### Change in volume per atom and density of states near the Fermi level for a set of platinum-doped crystals

Listed are 9 platinum-doped crystals and their change in volume per atom and density of states near the Fermi level. The calculations used PBEsol and were carried out in the unnamed plane-wave code.

<table>
<tr><th>crystal</th><th>crystal structure</th><th>defect</th><th>change in volume (%)</th><th>DOS within 0.4 eV of the Fermi level (states/eV per atom)</th></tr>
<tr><td>In</td><td>I4/mmm</td><td>Pt-doped, cell of 32 atoms</td><td>-1.080</td><td>0.44</td></tr>
<tr><td>Ti</td><td>hcp</td><td>Pt-doped, cell of 36 atoms</td><td>-0.655</td><td>1.31</td></tr>
<tr><td>Ge</td><td>diamond</td><td>Pt-doped, cell of 32 atoms</td><td>-0.099</td><td>0.19</td></tr>
<tr><td>WSi2</td><td>I4/mmm</td><td>Pt-doped, cell of 48 atoms</td><td>0.486</td><td>0.15</td></tr>
<tr><td>MgRh6As4</td><td>P-6m2</td><td>Pt-doped, cell of 33 atoms</td><td>0.525</td><td>0.46</td></tr>
<tr><td>FeCo3</td><td>P-6m2</td><td>Pt-doped, cell of 36 atoms</td><td>1.540</td><td>1.16</td></tr>
<tr><td>ThNi2</td><td>cubic Laves</td><td>Pt-doped, cell of 24 atoms</td><td>1.558</td><td>0.99</td></tr>
<tr><td>MnNi3</td><td>Cu3Au type</td><td>Pt-doped, cell of 32 atoms</td><td>1.693</td><td>1.13</td></tr>
<tr><td>CoNiSi4</td><td>P4/mmm</td><td>Pt-doped, cell of 24 atoms</td><td>2.908</td><td>0.20</td></tr>
</table>

At one end of the change in volume per atom column stands Pt-doped CoNiSi4 with 2.908 %. At the other end stands Pt-doped In with -1.080 %. Knowing the density of states near the Fermi level of a crystal here says little about its change in volume per atom. Splitting the table helps here. The 3 crystals that contain nickel have a mean change in volume per atom of 2.053 %, the others one of 0.119 %.